Calculated densities of states near the Fermi level for crystals of space group P4/mmm

Using the unnamed code with r2SCAN+SOC, densities of states near the Fermi level were calculated for 11 crystals of space group P4/mmm. The table gives the results. Structures used here were first relaxed at the r2SCAN level. Unlike the other columns, the mean atomic mass needs no calculation, only the formula.

```
crystal   mean atomic mass (u)  DOS within 0.2 eV of the Fermi level (states/eV per atom)
KLaNb2O6                  46.0                                                       0.29
TaAl5Rh4                  72.8                                                       0.29
Ti5Ru4W                   82.7                                                       0.42
Zr3AlIn2                  88.4                                                       0.63
Nb5Co4W                   88.4                                                       1.05
Sc3AuRu2                  89.0                                                       0.35
TaNb4Mo5                 103.2                                                       0.62
Nb4WMo5                  103.5                                                       0.57
ZrAg5                    105.1                                                       0.48
Ta3WMo2                  153.1                                                       0.70
Pt5Rh                    179.7                                                       1.63
```

Sorting by density of states near the Fermi level puts the crystals roughly, but not strictly, in order of rising mean atomic mass. Compare Nb5Co4W with ZrAg5. The density of states near the Fermi level of Nb5Co4W is 1.05 states/eV per atom, that of ZrAg5 0.48 states/eV per atom, and yet the mean atomic mass of Nb5Co4W (88.4 u) is lower than that of ZrAg5 (105.1 u).